Table of formation energy and minimum direct gap for crystals that contain boron

This table holds calculated formation energy and minimum direct gap for 6 crystals that contain boron. I ran the calculations in GPAW 26.7.0 at the r2SCAN+D3(BJ) level. No calculation was needed for the mean atomic mass, since the formula fixes it.

| crystal | structure | formation energy (eV/atom) | minimum direct gap (eV) | mean atomic mass (u) |
|---|---|---|---|---|
| B2AsN | Cmm2 | 0.0401 | 0.642 | 27.6 |
| AlB7As8 | Fmm2 | 0.3927 | 0.839 | 43.9 |
| AlB7P8 | Fmm2 | 0.0682 | 0.918 | 21.9 |
| AlB3As2N2 | Imm2 | -0.0760 | 1.179 | 29.7 |
| AlB4P2N3 | Cm | -0.5441 | 1.947 | 17.4 |
| AlB7N8 | Fmm2 | -1.1517 | 4.309 | 13.4 |

- Where the minimum direct gap is larger, the formation energy tends to be lower.
- One deviation concerns AlB7As8 and B2AsN: with 0.839 eV against 0.642 eV, AlB7As8 has the larger minimum direct gap, yet its formation energy, 0.3927 eV/atom, is higher than the 0.0401 eV/atom of B2AsN.
- The minimum direct gap ranges from 0.642 eV for B2AsN to 4.309 eV for AlB7N8.
- Separating out the 3 crystals that contain arsenic gives a mean minimum direct gap of 0.887 eV for them and 2.391 eV for the rest.